The following table collects calculated density and volume per atom for 13 crystals that contain thallium. We obtain them with PBE in VASP 6.6.1. The mean atomic mass in the table follows from the formula rather than from the calculations.

| crystal | structure | density (g/cm³) | volume per atom (Å³) | mean atomic mass (u) |
|---|---|---|---|---|
| CsTlI3 | Fm-3m | 4.788 | 49.81 | 143.6 |
| Tl2GeI3Cl3 | R3m | 4.856 | 36.79 | 107.6 |
| CsKTl2F6 | F-43m | 5.121 | 22.53 | 69.5 |
| InTl2SbS4 | P-42c | 5.314 | 30.22 | 96.7 |
| InTlCu2Se2S2 | P-4 | 5.726 | 24.23 | 83.5 |
| InTlCu2Se2S2 | C2 | 5.728 | 24.22 | 83.5 |
| TlCuSe2 | I-42d | 6.615 | 26.73 | 106.5 |
| LiInTl2F6 | Fm-3m | 6.824 | 15.68 | 64.5 |
| CrTl2Ni3Se4 | P-4m2 | 7.304 | 21.66 | 95.3 |
| Zn3AlGa2Tl3O12 | Cm | 7.327 | 12.60 | 55.6 |
| La2AlTlO6 | P4/mmm | 7.394 | 13.59 | 60.5 |
| ZnTlCuSb2 | Pmmm | 7.405 | 25.87 | 115.4 |
| YTlGe | Cmcm | 8.236 | 24.59 | 122.0 |

As a rule, the mean atomic mass is higher where the volume per atom is larger. InTl2SbS4 runs against this tendency: its volume per atom is larger than that of YTlGe (30.22 Å³ against 24.59 Å³), yet its mean atomic mass is lower (96.7 u against 122.0 u). A similar volume per atom, 24.22 Å³ for InTlCu2Se2S2 (C2) and 24.59 Å³ for YTlGe, does not bring a similar mean atomic mass. The values are 83.5 u and 122.0 u.